## Point defects in crystals that contain germanium: change in volume per atom and distance to the site's neighbours

Below are 18 point defects in crystals that contain germanium with their change in volume per atom and distance to the site's neighbours, all computed with PET-MAD-S 1.6 using UPET.

| crystal | crystal structure | defect | change in volume (%) | mean distance to neighbours (Å) |
|---|---|---|---|---|
| SiGe | P-3m1 | 16.7% Pb | 6.29 | 2.61 |
| SiGe2C | Pmm2 | Al-doped, cell of 32 atoms | 4.79 | 2.43 |
| Si2Ge3C | P3m1 | Sb-doped, cell of 24 atoms | 3.05 | 2.53 |
| Si3Ge2Sn2C3 | R3m | 25% In | 1.85 | 2.61 |
| NiPdSiGe | Pmm2 | 12.5% Sn | 1.69 | 2.70 |
| Si3Ge2C | Cm | N-doped, cell of 36 atoms | 1.11 | 2.10 |
| PdPt3Si2Ge2 | Pm | 12.5% As | 0.86 | 2.62 |
| Li2GePbS4 | I-42m | Al-doped, cell of 32 atoms | 0.85 | 2.24 |
| ZrTiSi2Ge2 | C2 | 12.5% Al | 0.81 | 2.84 |
| Si4GeC3 | Pmm2 | Ga-doped, cell of 32 atoms | 0.45 | 2.03 |
| Ti4Si3Ge | Fmmm | 8.33% Al | 0.41 | 2.78 |
| Si2Ge3Pb | Imm2 | 3.7% As | 0.17 | 2.59 |
| SrPd2Ge2 | I4/mmm | 25% As | -0.09 | 2.58 |
| SiGe15 | Pm | 3.33% P | -0.19 | 2.45 |
| WGe | P2_13 | 6.25% P | -0.68 | 2.82 |
| SiGeSn2 | Pmm2 | 6.25% As | -0.89 | 2.63 |
| Ba2Ge | Pnma | 12.5% Sr | -1.83 | 3.29 |
| Si3Ge5Sn2 | R3m | B-doped, cell of 30 atoms | -2.81 | 2.18 |

No crystal in the table exceeds Ba2Ge with 12.5% Sr in distance to the site's neighbours (3.29 Å), and none falls below Ga-doped Si4GeC3 (2.03 Å). A plot of change in volume per atom against distance to the site's neighbours for these crystals would show scatter rather than a trend. If the table is split, the 5 crystals that contain carbon come to a mean distance to the site's neighbours of 2.34 Å, the rest to 2.64 Å. For SiGe with 16.7% Pb, the distance to the site's neighbours is 2.61 Å and the change in volume per atom is 6.29 %. For Si2Ge3Pb with 3.7% As, they are 2.59 Å and 0.17 %. The distances to the site's neighbours nearly agree, while the changes in volume per atom do not.